This table covers 7 crystals that contain niobium. It shows densities of states at the Fermi level. These were computed with LDA, using SIESTA. The crystal structures were relaxed beforehand with PBE. The mean atomic mass is not a calculated result. It follows from the formula.

```
crystal             DOS at the Fermi level (states/eV per atom)  mean atomic mass (u)
NbV2C3 (P-3m1)                                             0.50                  38.5
NbN (rock salt)                                            0.44                  53.5
NbW2C3 (P-3m1)                                             0.43                  82.8
NbN (wurtzite)                                             0.29                  53.5
Zr2NbC3 (P-3m1)                                            0.29                  51.9
SrCaNb2O6 (P4/mmm)                                         0.26                  41.0
NbN (WC type)                                              0.12                  53.5
```

Knowing the density of states at the Fermi level of a crystal here does not help to guess its mean atomic mass. 3 crystals here contain carbon. Their mean density of states at the Fermi level is 0.41 states/eV per atom. For the others, it is 0.28 states/eV per atom.